The defect formation energy and outward shift of the neighbours given below for 12 point defects in crystals that contain tellurium come from calculations with PET-OMat-S in UPET.

| crystal | crystal structure | defect | defect formation energy (eV) | mean outward shift of neighbours (Å) |
|---|---|---|---|---|
| Cd8TeSe3S4 | Pm | S-on-Se antisite (site 3 of 3), cell of 32 atoms | -0.008 | -0.077 |
| ScTaGe2Te2 | P4mm | Te-on-Ge antisite, cell of 24 atoms | 0.703 | 0.092 |
| Hg2TeS | P6_3mc | S vacancy, cell of 31 atoms | 0.729 | -0.149 |
| MgCd3Te4 | P3m1 | Cd-on-Mg antisite, cell of 32 atoms | 0.837 | 0.038 |
| PdTe2 | Pa-3 | Te vacancy, cell of 23 atoms | 0.856 | 0.057 |
| BiSb3Te3Se3 | – | Se-on-Sb antisite (next to 3 Se), sheet, cell of 20 atoms | 1.056 | 0.322 |
| CdHgTeS | P3m1 | Cd-on-Te antisite, +0.8% biaxial strain in the (0001) plane, cell of 36 atoms | 1.613 | 0.111 |
| KScTeS | R3m | K vacancy, cell of 27 atoms | 1.664 | 0.007 |
| MgCd3HgTe5 | Imm2 | Te-on-Cd antisite (site 2 of 3), cell of 30 atoms | 1.994 | 0.169 |
| Pb4TeSe3 | R-3m | Se vacancy (site 2 of 2), cell of 31 atoms | 2.207 | -0.030 |
| MgZnTe2 | R3m | Te-on-Zn antisite (site 2 of 2), cell of 32 atoms | 2.385 | 0.259 |
| MgZn2Cd3Te6 | P3m1 | Te vacancy (site 6 of 6), cell of 35 atoms | 3.023 | -0.421 |

Sorting the crystals by defect formation energy gives no clear ordering of the outward shift of the neighbours. At one end of the range sits the Se-on-Sb antisite in BiSb3Te3Se3, whose outward shift of the neighbours is 0.322 Å, and at the other end sits the Te vacancy in MgZn2Cd3Te6, with -0.421 Å.

The defects are neutral, and their energies are for atoms exchanged with the pure elements.